Lattice parameter b and lattice parameter a of crystals of space group P-1 that contain fluorine

The table below gives the lattice parameter b and lattice parameter a for 6 crystals of space group P-1 that contain fluorine. All numbers come from r2SCAN calculations run in VASP 6.6.1.

| crystal | b (Å) | a (Å) |
|---|---|---|
| Mg2ZnCoF8 | 5.576 | 4.66 |
| MgZn2CoF8 | 5.619 | 4.67 |
| AlAuPt2F12 | 5.282 | 4.87 |
| AlAgPt2F12 | 5.298 | 4.88 |
| AlCuPt2F12 | 5.336 | 4.97 |
| Mg4Zn2CoNiF16 | 7.255 | 6.16 |

There is no obvious pattern linking the lattice parameter a to the lattice parameter b in these data.